The table below lists the Young's modulus and transverse speed of sound of 13 crystals that contain sulfur. All values were calculated with PET-MAD-S 1.6 in UPET.

| crystal | Young's modulus (GPa) | transverse speed of sound (km/s) |
|---|---|---|
| Cu2HgSiS4 (I-42m) | 75 | 2.3 |
| V2SeS (Imm2) | 202 | 3.6 |
| Zn3Sb2S2Cl8 (C2/m) | 35 | 2.0 |
| ZnGeCS (Pmm2) | 156 | 3.6 |
| Na2LiAs3S6 (P2/m) | 93 | 3.2 |
| Cu2GeS3 (Cm) | 67 | 2.4 |
| Ga2TeS2 (I4_1md) | 55 | 2.3 |
| Zn3Te2S (Cm) | 68 | 2.2 |
| CdZnS2 (Pmc2_1) | 60 | 2.2 |
| Mg3CdTe3S (Pmm2) | 39 | 1.9 |
| CdCu2GeS4 (Aem2) | 71 | 2.4 |
| BaTiS4 (C2/c) | 36 | 2.1 |
| Cu2HgSiSe2S2 (Fmm2) | 69 | 2.1 |

The Young's modulus and the transverse speed of sound tend to go together in this table: a higher Young's modulus usually comes with a higher transverse speed of sound. The trend does not hold for Cu2HgSiSe2S2 and Ga2TeS2. The Young's modulus is 69 GPa for Cu2HgSiSe2S2 and 55 GPa for Ga2TeS2, while the transverse speed of sound is 2.1 km/s and 2.3 km/s respectively, so the transverse speed of sound of Cu2HgSiSe2S2 is lower. Cu2HgSiS4 and Cu2GeS3 do not follow the tendency either. Although the Young's modulus of Cu2HgSiS4 is higher (75 GPa versus 67 GPa), Cu2HgSiS4 has a transverse speed of sound that is lower than that of Cu2GeS3, 2.3 km/s versus 2.4 km/s.